Listed: 13 crystals that contain oxygen, with their Young's modulus, band gap and bulk modulus from PBEsol calculations in VASP.

\begin{tabular}{lrrrr}
\hline
crystal & structure & Young's modulus (GPa) & band gap (eV) & bulk modulus (GPa) \\
\hline
CsAu3O2 & P-3m1 & 11 & 1.674 & 12.28 \\
GeO2 & Cc & 31 & 3.494 & 24.60 \\
CsRb3O4 & C2 & 25 & 1.777 & 28.01 \\
Y3BiSe2O4 & Amm2 & 92 & 1.699 & 88.05 \\
MoO3 & P4/nmm & 190 & 0.000 & 120.87 \\
In2O3 & R-3 & 156 & 1.143 & 130.84 \\
Ba2HfTiO6 & P4mm & 249 & 2.416 & 157.20 \\
Mg3ZnO4 & Cmmm & 264 & 3.316 & 167.14 \\
BaSrHfGeO6 & F-43m & 270 & 4.322 & 179.59 \\
AlInO3 & R3c & 257 & 2.404 & 181.06 \\
Ba2TiRuO6 & Fm-3m & 276 & 0.000 & 193.04 \\
TaGaO4 & P2/c & 235 & 3.462 & 211.62 \\
Ti2GeSnO8 & Pmmm & 272 & 1.340 & 216.29 \\
\hline
\end{tabular}

- Of all entries, Ba2TiRuO6 has the highest Young's modulus and CsAu3O2 the lowest: 276 GPa and 11 GPa.
- Crystals with a higher Young's modulus mostly have a higher bulk modulus as well.
- Mg3ZnO4 and TaGaO4 go against this. Mg3ZnO4 has the higher Young's modulus (264 GPa against 235 GPa), yet its bulk modulus is lower: 167.14 GPa against 211.62 GPa.